## Summary of minimum direct gaps for crystals of four elements

This table holds calculated minimum direct gaps for 11 crystals of four elements, obtained with LDA in CP2K. The structures had been relaxed beforehand with PBE+D3(BJ). Unlike the other columns, the mean atomic mass was fixed by the formula alone. The calculations gave no answer on whether each of these crystals can be made. Some have been described only on paper.

```
crystal      structure  minimum direct gap (eV)  mean atomic mass (u)
Ga2In4Se5S          Cm                    0.239                  85.5
In6TeSe4S           Cm                    0.201                  97.0
AlSbTeSe2          R3m                    0.438                  86.9
In3TeSeS            Cm                    0.203                  97.2
Sc3BiTe5Se          Cm                    0.405                 106.1
Mo2Te2SeS         P3m1                    0.409                  93.0
Sb4Te4SeS           Cm                    0.263                 110.8
K2Na2Br2O       I4/mmm                    0.964                  42.9
ScSb3Te2Se4        R3m                    0.177                  98.1
Bi2Sb2Te5Se         Pm                    0.154                 137.8
AgSbH4O4          P2/m                    0.931                  29.8
```

Crystals with a larger minimum direct gap mostly had a lower mean atomic mass. One exception was Sc3BiTe5Se: its minimum direct gap was larger than that of In6TeSe4S (0.405 eV against 0.201 eV), yet its mean atomic mass was higher (106.1 u against 97.0 u).